The table below lists density of states near the Fermi level and net spin moment per atom for 12 films with (110) faces, all calculated with RPBE in SIESTA. The crystal structures were relaxed beforehand with PBE.

| crystal | crystal structure | film | DOS within 0.2 eV of the Fermi level (states/eV per atom) | net moment per atom (μB) |
|---|---|---|---|---|
| ZrCrRu2(110) | P4/mmm | 4.5 Å | 1.2 | 0.5 |
| NiAu2Pd(110) | P4/mmm | 6.2 Å | 1.3 | 0.2 |
| VPtSi(110) | half-Heusler | 8.2 Å | 0.7 | 0.3 |
| Ti2MnCo(110) | P4/mmm | 8.4 Å | 0.8 | 0.3 |
| VCo2Si(110) | Heusler | 8.0 Å | 0.7 | 0.3 |
| MnZnPd2(110) | Pmmm | 6.7 Å | 0.4 | 1.1 |
| MnNi2Sn(110) | Heusler | 8.6 Å | 0.6 | 1.1 |
| Fe4Ni3(110) | C2/m | 11.8 Å | 1.0 | 1.8 |
| FeNi(110) | P4mm | 7.1 Å | 1.1 | 1.7 |
| Cr3Se4(110) | C2/m | 10.5 Å | 0.3 | 1.4 |
| CrAu4(110) | I4/m | 9.3 Å | 0.4 | 0.8 |
| Fe2CoNi(110) | Pmmm | 8.2 Å | 1.2 | 2.0 |

Density of states near the Fermi level and net spin moment per atom look unrelated in this set, at least as far as we can tell from the table. Fe2CoNi(110) comes out with the largest net spin moment per atom, 2.0 μB. The smallest net spin moment per atom belongs to NiAu2Pd(110), at 0.2 μB. The 3 crystals that contain iron have a mean net spin moment per atom of 1.8 μB. For the others the mean is 0.7 μB.